# Table of mean nearest-neighbour distance and basal-plane product of resistivity and mean free path for crystals of three elements

The table holds calculated mean nearest-neighbour distance and basal-plane product of resistivity and mean free path. It covers 12 crystals of three elements. The calculations used r2SCAN in the unnamed plane-wave code.

| crystal | mean nearest-neighbour distance (Å) | basal-plane product of resistivity and mean free path (×10⁻¹⁶ Ω m²) |
|---|---|---|
| WGeC2 (P-4m2) | 2.026 | 7.81 |
| TiAl2Co (P4/mmm) | 2.539 | 10.06 |
| ZrTiGe (P4/nmm) | 2.647 | 12.46 |
| ZrNbC (R3m) | 2.221 | 12.59 |
| Mo2PN (P-6m2) | 2.275 | 11.99 |
| Ta2VMo3 (P4/mmm) | 2.728 | 6.58 |
| Hf2CO (P-3m1) | 2.271 | 32.51 |
| NiAuSn4 (P4/mmm) | 2.763 | 11.05 |
| Ta2GaC (R3m) | 2.332 | 9.70 |
| TaNbC2 (R-3m) | 2.229 | 7.67 |
| AgRhRu2 (P3m1) | 2.638 | 4.83 |
| WSiC2 (P-4m2) | 1.944 | 7.16 |

Of all entries, NiAuSn4 has the largest mean nearest-neighbour distance: 2.763 Å. At the other end is WSiC2, with 1.944 Å. Sorting by mean nearest-neighbour distance gives no clear order in the basal-plane product of resistivity and mean free path. Mo2PN and Hf2CO have nearly the same mean nearest-neighbour distance: 2.275 Å and 2.271 Å. Their basal-plane product of resistivity and mean free path differs clearly: 11.99 ×10⁻¹⁶ Ω m² and 32.51 ×10⁻¹⁶ Ω m².